### Table of electron affinity, ionisation energy and band gap for films with (110) faces that contain sulfur

For this report I calculated the electron affinity, ionisation energy and band gap of 6 films with (110) faces that contain sulfur with HSEsol, using VASP, and the results are collected in the table. Before these calculations, I had relaxed the crystal structures with PBEsol.

| crystal | crystal structure | film | electron affinity (eV) | ionisation energy (eV) | band gap (eV) |
|---|---|---|---|---|---|
| Zn5Te2S3(110) | – | 10 Å, Te at the surface | 3.16 | 5.142 | 1.980 |
| PbS(110) | rock salt | 8.3 Å | 3.20 | 5.104 | 1.903 |
| Zn5Se2S3(110) | – | 10 Å, Se at the surface | 3.21 | 6.385 | 3.179 |
| ZnS(110) | – | 10 Å, S at the surface | 3.22 | 6.790 | 3.575 |
| Pb2SeS(110) | P4/mmm | 12.0 Å | 3.39 | 4.773 | 1.383 |
| SiS2(110) | I-42d | 13.6 Å | 4.09 | 7.505 | 3.411 |

When I compared the band gap with the ionisation energy, a larger band gap was most of the time linked to a higher ionisation energy. I noticed at least one case that does not fit. With 3.575 eV, the band gap of ZnS(110) is larger than the 3.411 eV of SiS2(110), but the ionisation energy of ZnS(110) is lower, at 6.790 eV against 7.505 eV. At the top of the range for ionisation energy is SiS2(110) with 7.505 eV, and at the bottom is Pb2SeS(110) with 4.773 eV.